### Crystals that contain zinc, band gap and mean nearest-neighbour distance

Listed below are the band gap and mean nearest-neighbour distance of 11 crystals that contain zinc, as calculated with PBEsol in the unnamed plane-wave code. Unlike the other columns, the mean atomic mass is simply worked out from the formula.

```
crystal      structure  band gap (eV)  mean nearest-neighbour distance (Å)  mean atomic mass (u)
ZnSnP2           P-4m2          0.489                                 2.40                    62
Zn3HgS4          P-4m2          1.099                                 2.35                    66
Zn3TeO6             R3          1.224                                 1.97                    42
Na2ZnHgAs2       P-4m2          0.000                                 2.81                    77
ZnPt         NiAs type          0.000                                 2.55                   130
ZnPb6Te7          R-3m          0.201                                 3.15                   157
MgZnS2           I-42d          2.682                                 2.36                    38
Zn2Ag         P6_3/mmc          0.000                                 2.59                    80
Zn3Be2CdTe6         P1          1.656                                 2.51                    91
Mg3Zn2CdO6        P31m          1.279                                 1.99                    34
ZnCr2Ni3        P4/mmm          0.000                                 2.46                    58
```

The mean nearest-neighbour distance is largest for ZnPb6Te7 (3.15 Å) and smallest for Zn3TeO6 (1.97 Å). In most cases, the crystal with the higher mean atomic mass also has the larger mean nearest-neighbour distance. An exception: Zn3HgS4 has a mean atomic mass of 66 u and ZnCr2Ni3 one of 58 u, so the mean atomic mass of Zn3HgS4 is higher. Even so, the mean nearest-neighbour distance of Zn3HgS4 (2.35 Å) is smaller than that of ZnCr2Ni3 (2.46 Å).